Crystals with the hcp structure compared by basal-plane phonon-limited resistivity at 300 K, mean nearest-neighbour distance and lattice parameter c

The 10 crystals with the hcp structure in the table below are compared by their basal-plane phonon-limited resistivity at 300 K, mean nearest-neighbour distance and lattice parameter c. Every entry is a calculated value, obtained with PBEsol as implemented in the unnamed code.

\begin{tabular}{lrrr}
\hline
crystal & basal-plane phonon-limited resistivity at 300 K (μΩ cm) & mean nearest-neighbour distance (Å) & c (Å) \\
\hline
Cu & 2.22 & 2.52 & 4.1168 \\
Rh & 9.33 & 2.66 & 4.3274 \\
Ru & 6.72 & 2.63 & 4.2508 \\
Os & 8.05 & 2.67 & 4.3101 \\
Tc & 15.52 & 2.69 & 4.3585 \\
Y & 71.15 & 3.48 & 5.5935 \\
Ir & 9.45 & 2.70 & 4.4035 \\
Ca & 9.46 & 3.85 & 6.3539 \\
K & 5.29 & 4.61 & 7.7198 \\
Re & 14.05 & 2.73 & 4.4505 \\
\hline
\end{tabular}

Crystals with a larger mean nearest-neighbour distance tend, on the whole, to have a larger lattice parameter c as well. The trend fails for Os against Rh: Os leads in mean nearest-neighbour distance (2.67 Å against 2.66 Å), but its lattice parameter c is smaller (4.3101 Å against 4.3274 Å). The spread in mean nearest-neighbour distance is bounded by Cu, at 2.52 Å, and K, at 4.61 Å.